Listed are 10 crystals that contain oxygen with their refractive index and density, as calculated with PBEsol in the unnamed plane-wave code.

```
crystal,structure,long-wavelength refractive index,density (g/cm³)
ThO2,rutile,2.086,8.62
Ba2ZnWO6,Fm-3m,2.238,7.81
La2MgHfO6,R-3,2.189,7.43
KLiTa2O6,Fm-3m,2.312,6.75
SrTe2O6,Cmcm,2.154,5.76
MgSb2O6,C2/m,2.050,5.39
BaCaSO,Cmcm,2.183,4.14
K2Al2Sb2O7,P-3m1,1.790,3.63
LiAlO2,I-42d,1.694,2.71
SiCO4,P-6m2,1.534,2.15
```

Among these crystals the refractive index is highest for KLiTa2O6 (2.312) and lowest for SiCO4 (1.534). The density broadly follows the refractive index: crystals whose refractive index is higher mostly have a higher density. Although the refractive index of KLiTa2O6 is higher than that of ThO2 (2.312 against 2.086), its density is lower (6.75 g/cm³ against 8.62 g/cm³). The refractive index of La2MgHfO6 (2.189) is close to that of BaCaSO (2.183), while the density is 7.43 g/cm³ and 4.14 g/cm³ respectively.